Computed density of states near the Fermi level and density for crystals that contain antimony

Collected here are the density of states near the Fermi level and density of 11 crystals that contain antimony. None of the values is taken from experiment, since each was obtained in a PW91 calculation with SIESTA.

| crystal | structure | DOS within 0.2 eV of the Fermi level (states/eV per atom) | density (g/cm³) |
|---|---|---|---|
| LiReBiSb | I4/mmm | 0.7 | 9.6 |
| CuPd2Sb | P-6m2 | 0.5 | 8.8 |
| ZnNiSb | half-Heusler | 0.4 | 7.7 |
| MnNiSb | half-Heusler | 0.3 | 7.5 |
| TiNiSb | half-Heusler | 1.1 | 7.1 |
| AlRuSb2O6 | C2/m | 0.4 | 6.4 |
| InAg2SbO5 | P4mm | 0.6 | 6.4 |
| In5Sb4N | R3m | 0.2 | 5.5 |
| B2SbN | P-4m2 | 0.3 | 5.3 |
| Mg2CdSb2 | P-3m1 | 0.2 | 4.8 |
| AlInSbP | P3m1 | 0.1 | 4.3 |

At the upper end of the density of states near the Fermi level values stands TiNiSb with 1.1 states/eV per atom, and at the lower end stands AlInSbP with 0.1 states/eV per atom. A general tendency emerges from the data, in that a higher density is usually found in crystals with a higher density of states near the Fermi level. One pair that departs from this trend is TiNiSb and CuPd2Sb. Although the density of states near the Fermi level of TiNiSb is higher (1.1 states/eV per atom compared with 0.5 states/eV per atom), its density of 7.1 g/cm³ is lower than the 8.8 g/cm³ found for CuPd2Sb. As a rule, PW91 yields slightly larger volumes than measurement, which leads to slightly low densities.